## Computed net spin moment per atom and work function for films that contain cobalt

For 15 films that contain cobalt, the table gives the net spin moment per atom and work function as calculated with LDA in GPAW.

| crystal | crystal structure | film | net moment per atom (μB) | work function (eV) |
|---|---|---|---|---|
| Fe3CoNiPd(010) | Amm2 | 3.6 Å | 1.9 | 5.007 |
| FeCo2Pt(010) | C2/m | 5.2 Å | 1.7 | 4.849 |
| Co4Cu(001) | Immm | 6.1 Å | 1.3 | 4.871 |
| Co2Pd(11-20) | CdI2 type | 6.4 Å | 1.3 | 4.905 |
| MnCoSi(010) | Pnma | 7.1 Å | 1.1 | 5.022 |
| Co3Cu2(001) | Immm | 6.1 Å | 1.1 | 4.635 |
| MnCo2Si(110) | Heusler | 3.9 Å | 1.0 | 4.988 |
| CoPd(10-10) | P-3m1 | 9.1 Å | 1.0 | 5.354 |
| FeCoRuSi(110) | F-43m | 4.0 Å | 1.0 | 5.058 |
| CoRh(100) | Pmmn | 7.8 Å | 1.0 | 4.852 |
| CoAg(11-20) | WC type | 7.9 Å | 0.8 | 4.596 |
| CoNi2CuPt2(001) | – | 12 Å, Co at the surface | 0.5 | 5.636 |
| CoIrRu(11-20) | P3m1 | 6.6 Å | 0.4 | 4.868 |
| CoRu3(10-10) | – | 9 Å, Co at the surface | 0.3 | 5.247 |
| In2CoNi(110) | P4/mmm | 4.3 Å | 0.3 | 4.647 |

Nearly equal in work function (4.635 eV and 4.647 eV), Co3Cu2(001) and In2CoNi(110) differ clearly in net spin moment per atom (1.1 μB and 0.3 μB). Across these crystals, the work function gives no clear indication of the net spin moment per atom.